## Table of maximum atomic spin moment and maximum gap near the Fermi level for molybdenum-doped crystals

The table lists maximum atomic spin moment and maximum gap near the Fermi level for 9 molybdenum-doped crystals, calculated with r2SCAN+rVV10 in the unnamed plane-wave code.

```
crystal	crystal structure	defect	max. spin moment of an atom (μB)	max. gap near the Fermi level (eV)
Cu2O	Pn-3m	Mo-doped, cell of 48 atoms	2.3	0.3
Cu2ZnSnSe4	I-4	Mo-doped, cell of 32 atoms	1.5	0.3
Si	Cmcm	Mo-doped, cell of 36 atoms	1.4	0.4
ZrS2	CdI2 type	Mo-doped, cell of 27 atoms	1.5	0.5
GeBi2Te4	R-3m	Mo-doped, cell of 28 atoms	2.4	0.6
Cu2ZnSnS4	I-4	Mo-doped, cell of 40 atoms	1.3	0.6
ZnSnP2	I-42d	Mo-doped, cell of 40 atoms	1.2	0.8
In2O3	R-3c	Mo-doped, cell of 40 atoms	1.6	2.0
Al2GaInO6	R3	Mo-doped, cell of 40 atoms	1.6	2.5
```

The 3 crystals that contain oxygen have a mean maximum gap near the Fermi level of 1.6 eV, the others one of 0.5 eV. Sorting by maximum atomic spin moment gives no recognizable pattern in maximum gap near the Fermi level.